# Longitudinal speed of sound, formation energy, elastic constant C44 and transverse speed of sound of crystals that contain silver

Here we look at 6 crystals that contain silver. Their longitudinal speed of sound, formation energy, elastic constant C44 and transverse speed of sound were calculated with LDA, using CP2K, and are given in the table.

| crystal | longitudinal speed of sound (km/s) | formation energy (eV/atom) | C44 (GPa) | transverse speed of sound (km/s) |
|---|---|---|---|---|
| AlGaAg2S4 (I-4) | 4.937 | -0.75 | 27.2 | 2.24 |
| YInAg2Se4 (I-4) | 3.498 | -0.67 | 7.7 | 1.15 |
| AlGaAg2Se4 (I-4) | 4.127 | -0.50 | 25.9 | 1.92 |
| GaCd2AgSe4 (I-42m) | 3.829 | -0.47 | 25.2 | 1.78 |
| Ag2HgSnSe4 (I-42m) | 3.444 | -0.18 | 21.7 | 1.48 |
| Ag2HgSiTe4 (I-42m) | 3.345 | -0.04 | 22.6 | 1.54 |

When we compare the longitudinal speed of sound with the formation energy, we see that a higher longitudinal speed of sound usually comes with a lower formation energy. This does not hold for AlGaAg2Se4 and YInAg2Se4, though: the longitudinal speed of sound of AlGaAg2Se4 is higher (4.127 km/s compared with 3.498 km/s), yet its formation energy is higher than that of YInAg2Se4 (-0.50 eV/atom compared with -0.67 eV/atom). YInAg2Se4 (3.498 km/s) and Ag2HgSnSe4 (3.444 km/s) hardly differ in longitudinal speed of sound. Their formation energies, however, are -0.67 eV/atom and -0.18 eV/atom.